The table reports Young's modulus and elastic constant C13 for 10 crystals of three elements. These values were not measured but calculated, with PBEsol in Quantum ESPRESSO 7.5.

| crystal | structure | Young's modulus (GPa) | C13 (GPa) |
|---|---|---|---|
| B3PN2 | I-4m2 | 582 | 143 |
| TaW2N3 | R32 | 536 | 248 |
| B2AsN | P-4m2 | 413 | 106 |
| Nb6C5N | P-31m | 375 | 194 |
| ZnSiN2 | R-3m | 326 | 103 |
| Zr2TaSi2 | P4/mbm | 281 | 109 |
| Li3NbO8 | I-42m | 74 | 24 |
| CaHfN2 | P4/nmm | 69 | 93 |
| YTlTe2 | R-3m | 55 | 27 |
| KLiS | P4/nmm | 48 | 20 |

The highest Young's modulus in the table is found for B3PN2 (582 GPa), and the lowest Young's modulus for KLiS (48 GPa). In most cases, the Young's modulus is higher where the elastic constant C13 is higher.

An exception to this tendency is provided by TaW2N3 and B3PN2: TaW2N3 has the higher elastic constant C13 of the two (248 GPa against 143 GPa), yet its Young's modulus (536 GPa) is lower than that of B3PN2 (582 GPa). For the remaining crystals the mean Young's modulus is 114 GPa, whereas for the 6 crystals that contain nitrogen it is 384 GPa.